**Calculated interlayer binding energy, work function and density of states near the Fermi level of sheets that contain tellurium**

For 6 sheets that contain tellurium, the interlayer binding energy, work function and density of states near the Fermi level were computed with PBE+D3(BJ) using GPAW, and the results are collected in the following table.

| crystal | form | binding energy of the two layers (J/m²) | work function (eV) | DOS within 0.2 eV of the Fermi level (states/eV per atom) |
|---|---|---|---|---|
| Tl2GePbTe2 | parallel, Te over Tl | 0.36 | 5.0 | 0.1 |
| Ge2P2Te | turned 180°, P over a deeper P | 0.56 | 5.0 | 0.4 |
| B2TeS2 | parallel, S over a deeper S | 0.42 | 3.7 | 0.3 |
| HfTe2 | parallel, Te over Hf | 0.43 | 4.7 | 0.3 |
| ZrTe2 | parallel, Te over Te | 0.32 | 4.9 | 0.3 |
| TiTe2 | parallel, Te over Te | 0.35 | 4.8 | 0.5 |

The interlayer binding energies range from 0.32 J/m² for ZrTe2 to 0.56 J/m² for Ge2P2Te. When the density of states near the Fermi level is compared with the interlayer binding energy across the table, no systematic trend emerges.